Crystals that contain rhenium: calculated formation energies

Using PBE+D3(BJ) in GPAW, we calculated the formation energies of 10 crystals that contain rhenium, which the table below summarizes. The mean atomic mass follows from the formula alone and does not depend on the calculations.

| crystal | mean atomic mass (u) | formation energy (eV/atom) |
|---|---|---|
| PtReSeS3 (P3m1) | 92.7 | −0.12 |
| Re2Se3S (P-6m2) | 106.9 | −0.19 |
| ReW3S8 (P-6m2) | 82.9 | −0.82 |
| ReMo3TeS7 (Cm) | 68.8 | −0.79 |
| NbReS4 (P-6m2) | 67.9 | −0.82 |
| ReMoTe4 (P-3m1) | 132.1 | −0.04 |
| VReSe2S2 (P3m1) | 76.5 | −0.58 |
| Re2Sn2SeS7 (P3m1) | 76.1 | −0.25 |
| ReWMo2Se8 (Pmm2) | 99.5 | −0.52 |
| ReW2MoS8 (P-6m2) | 75.5 | −0.83 |

Of the crystals in the table, ReMoTe4 has the highest formation energy (−0.04 eV/atom) and ReW2MoS8 the lowest formation energy (−0.83 eV/atom). Where the mean atomic mass is higher, the formation energy is usually higher too. The trend does not hold for ReW3S8 and Re2Sn2SeS7. Although the mean atomic mass of ReW3S8 is higher (82.9 u compared with 76.1 u), its formation energy is lower, at −0.82 eV/atom against −0.25 eV/atom. VReSe2S2 and Re2Sn2SeS7 have nearly the same mean atomic mass (76.5 u and 76.1 u) but clearly different values of the formation energy (−0.58 eV/atom and −0.25 eV/atom).